Point defects in crystals that contain oxygen: calculated maximum atomic spin moment, gap between filled and empty levels and maximum shift of a host atom

We consider 6 point defects in crystals that contain oxygen. Their maximum atomic spin moment, gap between filled and empty levels and maximum shift of a host atom were calculated at the r2SCAN+rVV10 level with the unnamed code and are listed in the table.

| crystal | crystal structure | defect | max. spin moment of an atom (μB) | gap between filled and empty levels (eV) | max. shift of a host atom (Å) |
|---|---|---|---|---|---|
| MoO3 | P2_1/m | O vacancy (site 2 of 3), cell of 31 atoms | 0.00 | 0.1 | 0.2 |
| Mg2SiO4 | spinel | Mg vacancy, cell of 55 atoms | 0.20 | 0.0 | 0.1 |
| TiO2 | Fd-3m | Ti vacancy, cell of 23 atoms | 0.78 | 0.0 | 0.0 |
| Mg6NiO8 | Fm-3m | Li interstitial, cell of 61 atoms | 0.84 | 0.6 | 0.3 |
| NiO2 | P-3m1 | Ni vacancy, cell of 26 atoms | 0.56 | 0.0 | 0.1 |
| Cu2SO4 | Fddd | S-on-Cu antisite, cell of 28 atoms | 0.40 | 0.2 | 1.1 |

As a rule, though not without exceptions, the crystals with the larger gaps between filled and empty levels also show the larger maximum shifts of a host atom. The Li interstitial in Mg6NiO8 runs against this trend. Its gap between filled and empty levels is larger than that of the S-on-Cu antisite in Cu2SO4 (0.6 eV against 0.2 eV), yet its maximum shift of a host atom is smaller (0.3 Å against 1.1 Å).